Calculations with LDA in SIESTA were carried out for 10 crystals that contain mercury, and the resulting band gaps are collected below. All calculations were performed on structures relaxed with PBE. Unlike the other values, the mean atomic mass was not calculated but taken from the formula. Measured band gaps are usually larger than those calculated with LDA. These results do not show that every crystal listed can be made. Some of them exist only on paper.

| crystal | structure | mean atomic mass (u) | band gap (eV) |
|---|---|---|---|
| ZnHg2SeS2 | P3m1 | 102 | 0.000 |
| Zn2CdHgSe4 | Pmm2 | 95 | 0.192 |
| Ga2HgS4 | P-42m | 67 | 1.120 |
| CdHgTeS | R3m | 118 | 0.000 |
| Mg2CdHgSe4 | Pmm2 | 85 | 0.898 |
| In2HgS4 | P-42m | 80 | 0.964 |
| HgSnPb4Te6 | P-3m1 | 159 | 0.202 |
| Cd2HgTe2Se | Imm2 | 127 | 0.000 |
| Al2HgS4 | P-42m | 55 | 1.498 |
| CdHgS2 | P3m1 | 94 | 0.189 |

The mean atomic mass and the band gap tend to move in opposite directions, a higher mean atomic mass usually being accompanied by a smaller band gap. An exception is seen for HgSnPb4Te6 and ZnHg2SeS2: HgSnPb4Te6 has the higher mean atomic mass of the two (159 u against 102 u), yet its band gap is larger (0.202 eV against 0.000 eV). With one element moved down its group and the rest kept, the band gap drops step by step (Al2HgS4 1.498 eV, Ga2HgS4 1.120 eV, In2HgS4 0.964 eV).